Lattice parameter a, density and band gap of crystals of space group P312

For 9 crystals of space group P312, the lattice parameter a, density and band gap were calculated with r2SCAN using VASP, and the results are collected in the table below. The mean atomic mass is not a calculated result but follows directly from the chemical formula. Calculations of this sort leave open whether each of these crystals can be made. Some have so far existed only on paper.

\begin{tabular}{lrrrr}
\hline
crystal & a (Å) & density (g/cm³) & band gap (eV) & mean atomic mass (u) \\
\hline
Al7Pt3WMo & 4.942 & 9.745 & 0.0 & 88 \\
TaAl7Rh3W & 4.910 & 7.993 & 0.0 & 72 \\
Al7Rh3WMo & 4.912 & 7.365 & 0.0 & 65 \\
NbPbAsO6 & 5.185 & 6.348 & 1.6 & 52 \\
CdMoSiO6 & 4.936 & 5.438 & 2.1 & 37 \\
Al10WMo & 4.865 & 5.042 & 0.0 & 46 \\
TaNbAl10 & 4.966 & 4.720 & 0.0 & 45 \\
SrGeTeS6 & 6.274 & 3.551 & 0.4 & 53 \\
SiGeO4 & 5.078 & 2.756 & 5.0 & 27 \\
\hline
\end{tabular}

At 9.745 g/cm³, the density of Al7Pt3WMo exceeds that of every other entry, and at 2.756 g/cm³, the density of SiGeO4 is below all the rest. The density and the mean atomic mass broadly rise together: entries whose density is higher mostly have a mean atomic mass that is higher too. CdMoSiO6 and SrGeTeS6 illustrate an exception: the density of CdMoSiO6 (5.438 g/cm³) is higher than that of SrGeTeS6 (3.551 g/cm³), but the mean atomic mass of CdMoSiO6 (37 u) is lower than that of SrGeTeS6 (53 u). Although its atoms are heavier, SrGeTeS6 is the less dense of the two because they take up more room, 24.954 Å³ per atom against 11.279 Å³ for CdMoSiO6.